**Calculated minimum direct gap and elastic constant C12 of crystals of two elements**

In this example we computed the minimum direct gap and elastic constant C12 of 13 crystals of two elements. Every calculation used PBEsol and was run in the unnamed plane-wave code.

| crystal | structure | minimum direct gap (eV) | C12 (GPa) |
|---|---|---|---|
| CdSe | zinc blende | 0.481 | 46.2 |
| HfC | zinc blende | 0.186 | 160.3 |
| CrSi2 | P6_222 | 0.529 | 73.3 |
| Si3N4 | I-43d | 4.138 | 204.1 |
| MgO | wurtzite | 3.359 | 101.9 |
| LiH | rock salt | 2.728 | 10.6 |
| Al2S3 | R-3c | 2.685 | 70.5 |
| TiC | zinc blende | 0.353 | 163.4 |
| TiO2 | fluorite | 1.819 | 88.5 |
| Ga2O3 | R-3 | 2.920 | 149.0 |
| HfO2 | I4_1/amd | 4.623 | 105.4 |
| HfO2 | I4/m | 4.421 | 115.8 |
| CdTe | wurtzite | 0.688 | 34.1 |

Sorting the crystals by elastic constant C12 did not put the minimum direct gap in any clear order.